For this report, 14 films that contain nickel were studied. Their density of states near the Fermi level, surface energy and work function, as calculated with PBE in VASP 6.6.1, are shown in the table.

```
crystal         crystal structure    film  DOS within 0.2 eV of the Fermi level (states/eV per atom)  surface energy (J/m²)  work function (eV)
VNi2(100)                    Immm   3.8 Å                                                      1.568                    2.5                 4.5
CoNiMo2(110)                 Pmmm   6.5 Å                                                      1.356                    2.5                 4.9
FeNi4(100)                   C2/m   7.2 Å                                                      1.442                    2.3                 4.8
LuNi2B2C(100)              I4/mmm   7.0 Å                                                      0.509                    2.2                 4.3
FeNi2(001)                 I4/mmm  15.9 Å                                                      0.888                    2.1                 4.5
Ni3Pt(001)                   C2/c   5.5 Å                                                      1.612                    2.0                 5.1
NiPdB(100)                 Pmn2_1   7.7 Å                                                      0.516                    2.0                 5.0
Fe2NiPt3(001)                P2/m  19.8 Å                                                      1.028                    1.8                 5.1
Zn2AlNi3(101)              P4/mmm  10.7 Å                                                      0.498                    1.8                 4.2
Al2NiPt(100)               Pmn2_1   8.3 Å                                                      0.449                    1.6                 4.7
Co2NiSi6(101)              I4/mmm  11.1 Å                                                      0.384                    1.6                 4.9
Ga2Ni3Sb2(110)               C2/m  10.9 Å                                                      0.480                    1.0                 4.4
In3Ni2(0001)                P-3m1  21.5 Å                                                      0.374                    1.0                 4.2
NiAsSe(001)                 P2_13   5.9 Å                                                      0.801                    0.5                 4.8
```

The surface energy and the density of states near the Fermi level seem to follow each other: in most cases, a crystal with a higher surface energy also has a higher density of states near the Fermi level. An exception is LuNi2B2C(100): its surface energy is higher than that of Fe2NiPt3(001) (2.2 J/m² against 1.8 J/m²), yet its density of states near the Fermi level is lower (0.509 states/eV per atom against 1.028 states/eV per atom).